What follows is a table of birefringence and density for 13 crystals that contain yttrium, computed with r2SCAN+D3(BJ)-ATM in the unnamed plane-wave code. I should add that the mean atomic mass was not calculated in the runs. You get it from the formula alone.

```
crystal,structure,"birefringence, extraordinary less ordinary index",density (g/cm³),mean atomic mass (u)
YAuO2,R-3m,-0.12,8.056,79
LuYV2O8,I-4,-0.10,5.953,41
YAlO3,R-3c,-0.05,5.426,33
YV2InO8,I-4,-0.11,5.312,36
Y2O3,R-3c,-0.05,5.184,45
Y3AlO6,R3,-0.05,5.167,39
YCuO2,P6_3/mmc,-0.16,5.038,46
YCuO2,R-3m,-0.16,5.036,46
YV2GaO8,I-4,-0.18,5.024,32
YAl3O6,R3,-0.04,4.629,27
YV2AlO8,I-4,-0.14,4.575,29
YScV2O8,I-4,-0.13,4.564,30
Y2CdS4,spinel,0.00,3.949,60
```

In this table the density and the birefringence show no clear relation to each other. Do not expect a simple trend in YV2AlO8 -0.14, YV2GaO8 -0.18, YV2InO8 -0.11: a single element moves down its group, but the birefringence neither rises nor falls throughout. The birefringence ranges from -0.18 for YV2GaO8 up to 0.00 for Y2CdS4. Averaged over the 5 crystals that contain vanadium, the birefringence is -0.13. For the remaining crystals the mean is -0.08.